### Calculated mean nearest-neighbour distance and density of states near the Fermi level for crystals that contain osmium

For 7 crystals that contain osmium I calculated the mean nearest-neighbour distance and density of states near the Fermi level with RPBE, using SIESTA, and collected the results in the table below.

```
crystal     structure  mean nearest-neighbour distance (Å)  DOS within 0.2 eV of the Fermi level (states/eV per atom)
MgZn4GaOs2       R-3m                                 2.67                                                      0.401
Zn4GaAuOs2       R-3m                                 2.67                                                      0.378
Zn4GaHgOs2       R-3m                                 2.67                                                      0.415
OsB2             Pmmn                                 1.95                                                      0.208
PtOsO4           Cmmm                                 1.97                                                      0.494
Zn4GaCdOs2       R-3m                                 2.68                                                      0.395
Os2BSb           P2_1                                 2.26                                                      0.748
```

Sorting by mean nearest-neighbour distance doesn't put the density of states near the Fermi level values in any recognisable order for this table. OsB2 and PtOsO4 have nearly the same mean nearest-neighbour distance (1.95 Å and 1.97 Å), but their density of states near the Fermi level differs clearly: 0.208 states/eV per atom against 0.494 states/eV per atom.